Using GPAW 26.7.0 with PBEsol, I calculated the elastic constant C12, lattice parameter a and elastic constant C13 of 13 crystals of space group P3m1 that contain arsenic, and these are the values.

<table>
<tr><th>crystal</th><th>C12 (GPa)</th><th>a (Å)</th><th>C13 (GPa)</th></tr>
<tr><td>B2SbAs</td><td>52.42</td><td>3.519</td><td>28.8</td></tr>
<tr><td>AlGaBAs3</td><td>45.29</td><td>3.802</td><td>43.7</td></tr>
<tr><td>Al2AsP</td><td>55.60</td><td>3.937</td><td>41.0</td></tr>
<tr><td>AlGa5As6</td><td>44.42</td><td>4.024</td><td>35.7</td></tr>
<tr><td>AlInAsP</td><td>49.17</td><td>4.063</td><td>37.5</td></tr>
<tr><td>AlGaSbAs</td><td>41.74</td><td>4.165</td><td>29.5</td></tr>
<tr><td>Ga2InSbAs2</td><td>38.27</td><td>4.218</td><td>31.9</td></tr>
<tr><td>AlGa2Sb2As</td><td>37.71</td><td>4.238</td><td>30.8</td></tr>
<tr><td>Al3Sb2As</td><td>36.84</td><td>4.241</td><td>32.1</td></tr>
<tr><td>Al3BiSbAs</td><td>35.54</td><td>4.283</td><td>28.9</td></tr>
<tr><td>AlInSbAs</td><td>40.30</td><td>4.312</td><td>28.2</td></tr>
<tr><td>Al3Bi2As</td><td>34.66</td><td>4.329</td><td>27.2</td></tr>
<tr><td>Ag2PbAsI</td><td>32.63</td><td>4.417</td><td>29.6</td></tr>
</table>

The lattice parameter a ranges from 3.519 Å for B2SbAs to 4.417 Å for Ag2PbAsI. Crystals with a larger lattice parameter a mostly have a lower elastic constant C12. One exception is AlInSbAs: its lattice parameter a is larger than that of AlGa2Sb2As (4.312 Å against 4.238 Å), yet its elastic constant C12 is higher (40.30 GPa against 37.71 GPa). I cannot tell from calculations of this kind whether all of these crystals can be made, and some exist only on paper.